# Films that contain fluorine: electron affinity, band gap and surface energy

Listed below are 8 films that contain fluorine with their electron affinity, band gap and surface energy, as obtained from PBEsol calculations in Quantum ESPRESSO 7.5.

```
crystal         crystal structure    film  electron affinity (eV)  band gap (eV)  surface energy (J/m²)
SrF2(111)                fluorite  16.6 Å                     1.2            6.5                   0.38
KCaCO3F(11-20)              P-6m2  12.7 Å                     1.7            4.1                   0.46
NaMgF3(001)                  Pnma   8.0 Å                     2.2            5.8                   0.67
MgZnNF(11-20)               P-6m2   5.3 Å                     3.2            1.4                   0.71
TiTl2F6(11-20)              P-3m1   5.9 Å                     3.5            4.0                   0.18
ZrSiN2F2(010)                Fdd2   4.9 Å                     3.7            2.6                   1.01
MgFeF4(100)                  Cmmm   6.7 Å                     5.3            0.2                   0.49
Li2AgF6(100)             P4_2/mnm   9.5 Å                     8.5            0.3                   0.30
```

Of all entries, SrF2(111) has the largest band gap, at 6.5 eV, and MgFeF4(100) the smallest, at 0.2 eV. In general, a larger band gap goes with a smaller electron affinity in this table, although the relation does not hold for every pair. Against this tendency, the electron affinity of NaMgF3(001) (2.2 eV) is larger than that of KCaCO3F(11-20) (1.7 eV), even though the band gap of NaMgF3(001) (5.8 eV) is larger than that of KCaCO3F(11-20) (4.1 eV).